Point defects in crystals that contain niobium: change in volume per atom, maximum atomic spin moment, maximum gap near the Fermi level and substitution energy

This table holds calculated values of change in volume per atom, maximum atomic spin moment, maximum gap near the Fermi level and substitution energy for 7 point defects in crystals that contain niobium. The calculations used r2SCAN+D3(BJ) and were run in the unnamed plane-wave code.

```
crystal    crystal structure                      defect  change in volume (%)  max. spin moment of an atom (μB)  max. gap near the Fermi level (eV)  substitution energy (eV)
ScNbO4                  P2/c  Ca-doped, cell of 24 atoms                 3.044                             0.108                                3.98                     4.259
KNbO3                   Amm2  Ge-doped, cell of 40 atoms                -2.623                             0.144                                2.23                     6.884
HfNb3O6                  R-3  As-doped, cell of 40 atoms                 2.128                             0.208                                0.72                     6.951
Ba3Nb2O8                R-3m  Hf-doped, cell of 26 atoms                 0.960                             0.235                                4.91                     2.094
LaYNb2O8                  C2  Mo-doped, cell of 24 atoms                -0.181                             0.451                                2.54                     3.260
NaLiNb2O6                 R3   N-doped, cell of 40 atoms                 0.498                             0.615                                1.47                     5.345
LiNbO3                   R3c  Ir-doped, cell of 40 atoms                -0.947                             0.926                                1.49                     8.441
```

The maximum gap near the Fermi level and the substitution energy tend to move in opposite directions. Where the maximum gap near the Fermi level is larger, the substitution energy is mostly lower. Compare Ca-doped ScNbO4 and Mo-doped LaYNb2O8: the maximum gap near the Fermi level is 3.98 eV for Ca-doped ScNbO4 and 2.54 eV for Mo-doped LaYNb2O8, while the substitution energy is 4.259 eV and 3.260 eV. Against the tendency, the substitution energy of Ca-doped ScNbO4 is higher.

Defect energies are given for neutral defects, with atoms exchanged with the pure elements.